## Surface energy, density of states near the Fermi level and mean nearest-neighbour distance of films with (001) faces

This table collects calculated values for 10 films with (001) faces. The properties shown are surface energy, density of states near the Fermi level and mean nearest-neighbour distance, and every value comes from r2SCAN calculations in GPAW.

```
crystal        crystal structure    film  surface energy (J/m²)  DOS within 0.2 eV of the Fermi level (states/eV per atom)  mean nearest-neighbour distance (Å)
La(001)                      fcc   7.7 Å                    0.7                                                        1.4                                 3.53
Au(001)                      fcc  10.3 Å                    1.0                                                        0.3                                 2.91
Zr(001)                      fcc  11.2 Å                    1.5                                                        1.7                                 3.10
RuAs(001)                   Pnma   6.3 Å                    1.5                                                        0.7                                 2.44
Cu(001)                      fcc   7.3 Å                    1.7                                                        0.3                                 2.51
Pd(001)                      fcc  11.7 Å                    1.7                                                        2.0                                 2.76
HfTa2Ge6(001)               C222   6.8 Å                    2.0                                                        0.7                                 2.66
TaNb2Al9(001)               Immm   5.7 Å                    2.1                                                        0.6                                 2.70
HfTa2Si6(001)               C222  19.9 Å                    2.5                                                        0.4                                 2.59
MoB(001)                    Cmcm   6.1 Å                    3.6                                                        0.6                                 2.03
```

The crystal with the largest mean nearest-neighbour distance is La(001) (3.53 Å), and the one with the smallest mean nearest-neighbour distance is MoB(001) (2.03 Å). There is a tendency in the table: where the mean nearest-neighbour distance is larger, the surface energy is usually lower. It is a tendency, not a strict law, so some crystals may not follow it. We can see an exception when we compare TaNb2Al9(001) with RuAs(001). TaNb2Al9(001) has the larger mean nearest-neighbour distance (2.70 Å against 2.44 Å), and yet its surface energy of 2.1 J/m² is higher than the 1.5 J/m² of RuAs(001).